The table covers 12 crystals of space group P4/mmm. Its columns give the c-axis product of resistivity and mean free path and volume per atom. Every value comes from a calculation with r2SCAN in the unnamed code.

| crystal | c-axis product of resistivity and mean free path (×10⁻¹⁶ Ω m²) | volume per atom (Å³) |
|---|---|---|
| Nb3W | 5.41 | 17.356 |
| Ru2WMo | 5.84 | 14.648 |
| Ru4SiGe | 5.87 | 15.054 |
| Pt4SiGe | 6.73 | 16.055 |
| TiNb2Ru3 | 6.99 | 15.289 |
| Cu5Ag | 7.84 | 12.457 |
| AlNiCu2 | 8.29 | 11.622 |
| TiAl2Ru3 | 8.45 | 13.663 |
| Al3NiCu2 | 12.95 | 12.477 |
| Ru3MoSi2 | 33.83 | 13.054 |
| TaCo2Cu | 38.30 | 12.045 |
| NbMoSi4 | 55.81 | 13.971 |

For Nb3W, the volume per atom is 17.356 Å³. No other crystal here reaches that. At the other end stands AlNiCu2, with 11.622 Å³. The c-axis product of resistivity and mean free path tends to fall as the volume per atom rises. It is mostly smaller where the volume per atom is larger.

NbMoSi4 and AlNiCu2 break the tendency. With 13.971 Å³, the volume per atom of NbMoSi4 is larger than the 11.622 Å³ of AlNiCu2. Its c-axis product of resistivity and mean free path, 55.81 ×10⁻¹⁶ Ω m², is larger than the 8.29 ×10⁻¹⁶ Ω m² of AlNiCu2. Averaged over the 4 crystals that contain copper, the volume per atom is 12.150 Å³. Averaged over the others, it is 14.886 Å³.